### Density, formation energy and mean nearest-neighbour distance for a set of crystals of space group R-3m

Calculations with PBEsol in VASP gave the density, formation energy and mean nearest-neighbour distance of the 7 crystals of space group R-3m in this table. The formula alone fixes the mean atomic mass, so it is not a result of the calculations.

| crystal | mean atomic mass (u) | density (g/cm³) | formation energy (eV/atom) | mean nearest-neighbour distance (Å) |
|---|---|---|---|---|
| Cu3Ag2 | 81 | 9.870 | 0.102 | 2.5697 |
| AgAuBr2 | 116 | 8.491 | -0.104 | 2.8296 |
| InBiTe2 | 145 | 7.470 | -0.235 | 3.1698 |
| SnPb4S5 | 111 | 7.276 | -0.531 | 2.9272 |
| La4Si3O12 | 44 | 6.806 | -3.231 | 1.9105 |
| KCd4As3 | 89 | 5.764 | -0.208 | 2.7608 |
| Mg4SiGe | 33 | 2.578 | -0.219 | 2.7414 |

InBiTe2 has the largest mean nearest-neighbour distance in the table, 3.1698 Å. La4Si3O12 has the smallest mean nearest-neighbour distance, 1.9105 Å. Where the mean atomic mass is higher, the mean nearest-neighbour distance tends to be larger as well. Cu3Ag2 and Mg4SiGe go against it. Although the mean atomic mass of Cu3Ag2 (81 u) is higher than that of Mg4SiGe (33 u), its mean nearest-neighbour distance (2.5697 Å) is smaller than the 2.7414 Å of Mg4SiGe.